Computed values of volume per atom and density for crystals of space group Pm that contain silicon

The following table gives 14 crystals of space group Pm that contain silicon together with their volume per atom and density, as obtained from PBEsol calculations run in VASP 6.6.1.

```
crystal        volume per atom (Å³)  density (g/cm³)
PtIr2RuSi4                    13.99            11.77
Ni2PdPtSi4                    13.25             8.32
Ti5NiPd2Si8                   14.12             5.41
TiCo4Ni3Si4                   10.95             7.23
Ti3VSi2Ge2                    14.66             5.61
Hf2TiIrSi4                    15.38             9.57
Ti3MoSi4                      14.29             5.11
Hf2TiNiSi8                    14.88             6.40
NiPd2PtSi2Ge2                 14.62             9.48
Hf5Pt3Si8                     15.98            11.05
Si5SnPbC5                     14.41             5.06
Zr3PtSi4                      16.91             7.13
Ti2TaNbSi8                    14.29             5.75
Si3Ge3P8                      21.03             3.10
```

The volume per atom and the density seem to vary independently in this set of crystals, with no clear pattern linking them. To obtain a density, we divide the mean atomic mass by the volume per atom. For a mass in u and a volume in Å³, a factor of 1.6605 converts the result to g/cm³.